The table lists the mean nearest-neighbour distance and band gap of 13 films with (001) faces that contain lead, calculated with PBEsol in VASP.

```
crystal          crystal structure                     film  mean nearest-neighbour distance (Å)  band gap (eV)
WPbO4(001)                  I4_1/a                   11.9 Å                               1.9178            2.9
SrPdPbO3(001)                    –  13 Å, Pb at the surface                               2.1679            0.0
Ni2Au2SnPb(001)                  –  12 Å, Pb at the surface                               2.6647            0.0
SrPbP(001)                       –   9 Å, Pb at the surface                               2.6855            0.0
Cu2Au2SnPb(001)                  –  13 Å, Pb at the surface                               2.7029            0.0
PtPb4(001)                    Ccce                   10.0 Å                               2.7700            0.0
Pb4TeSe2S(001)                C2/m                   14.2 Å                               2.8495            1.0
Sr3Pb2S5(001)                    –  15 Å, Pb at the surface                               2.8656            1.2
SnPb(001)                     Pmma                   13.4 Å                               2.8909            0.0
PbSe(001)                rock salt                   18.3 Å                               2.9128            0.7
Sr2PbSe3(001)                    –   9 Å, Sr at the surface                               3.0405            1.2
PbBi2(001)                       –   7 Å, Bi at the surface                               3.4322            0.0
Pb(001)                        fcc                    7.4 Å                               3.4532            0.0
```

Within this set, the band gap gives no useful indication of the mean nearest-neighbour distance. The mean nearest-neighbour distance ranges from 1.9178 Å for WPbO4(001) to 3.4532 Å for Pb(001).